## Calculated substitution energy, distance to the site's neighbours and maximum atomic spin moment of point defects in crystals that contain gallium

Here 8 point defects in crystals that contain gallium are compared by their substitution energy, distance to the site's neighbours and maximum atomic spin moment, each value calculated with PBEsol as implemented in the unnamed code.

```
crystal    crystal structure                             defect  substitution energy (eV)  mean distance to neighbours (Å)  max. spin moment of an atom (μB)
InGaZnO4                 R3m         Cd-doped, cell of 28 atoms                     3.875                             2.13                              0.21
LaGaO3                  Imma         Ti-doped, cell of 30 atoms                     3.560                             2.08                              0.67
Ga2TeS2               I4_1md         As-doped, cell of 30 atoms                     1.344                             2.44                              0.41
GaInSe2                    –  Pb-doped, sheet, cell of 32 atoms                     1.278                             2.85                              0.13
GaAlSb2                I-42d         Ti-doped, cell of 40 atoms                     1.217                             2.69                              0.80
ZnAlGaSe4                I-4         Ge-doped, cell of 35 atoms                     1.684                             2.54                              0.15
GaCuSe2                I-42d         Ti-doped, cell of 32 atoms                    -0.313                             2.49                              0.71
Lu3GaO6                  R-3         Cd-doped, cell of 40 atoms                     4.271                             2.19                              0.09
```

Of all entries, Cd-doped Lu3GaO6 shows the highest substitution energy (4.271 eV), while Ti-doped GaCuSe2 shows the lowest (-0.313 eV). If the rows are compared pairwise, the one with the higher substitution energy usually has the smaller distance to the site's neighbours. Compare Pb-doped GaInSe2 with Ti-doped GaCuSe2. With 1.278 eV against -0.313 eV, Pb-doped GaInSe2 has the higher substitution energy, and still its distance to the site's neighbours is larger: 2.85 Å against 2.49 Å. Likewise, compare Cd-doped Lu3GaO6 with Ti-doped LaGaO3. The substitution energy of Cd-doped Lu3GaO6 is higher (4.271 eV versus 3.560 eV), and still its distance to the site's neighbours of 2.19 Å is larger than that of Ti-doped LaGaO3, which is 2.08 Å. If only the 3 crystals that contain oxygen are taken, the mean substitution energy is 3.902 eV. Without them it is 1.042 eV. All defects here are neutral. Their energies refer to atoms exchanged with the pure elements.